For 8 films with (001) faces that contain silicon, the table gives the density of states near the Fermi level and work function as calculated with PBE in GPAW 26.7.0. Before these calculations, the structures were relaxed with PBEsol.

| crystal | crystal structure | film | DOS within 0.2 eV of the Fermi level (states/eV per atom) | work function (eV) |
|---|---|---|---|---|
| TiCoSi(001) | Pnma | 10.2 Å | 1.043 | 3.754 |
| CoReSi2(001) | P2_1 | 14.0 Å | 0.597 | 4.370 |
| Ta2WSi6(001) | C222 | 19.6 Å | 0.491 | 4.027 |
| W2MoSi6(001) | Fmmm | 13.6 Å | 0.413 | 4.294 |
| NbWSi4(001) | I4_1/amd | 16.0 Å | 0.361 | 4.263 |
| NbSi2(001) | I4/mmm | 12.3 Å | 0.359 | 4.183 |
| WSi2(001) | I4/mmm | 15.7 Å | 0.355 | 4.509 |
| PtSi(001) | Pnma | 11.8 Å | 0.278 | 4.703 |

- On the whole, the density of states near the Fermi level falls as the work function rises, though not in every case.
- A counterexample is CoReSi2(001), whose work function of 4.370 eV is larger than the 4.183 eV of NbSi2(001), while its density of states near the Fermi level, 0.597 states/eV per atom, is higher than the 0.359 states/eV per atom found for NbSi2(001).
- In the table, the largest work function belongs to PtSi(001) (4.703 eV) and the smallest work function to TiCoSi(001) (3.754 eV).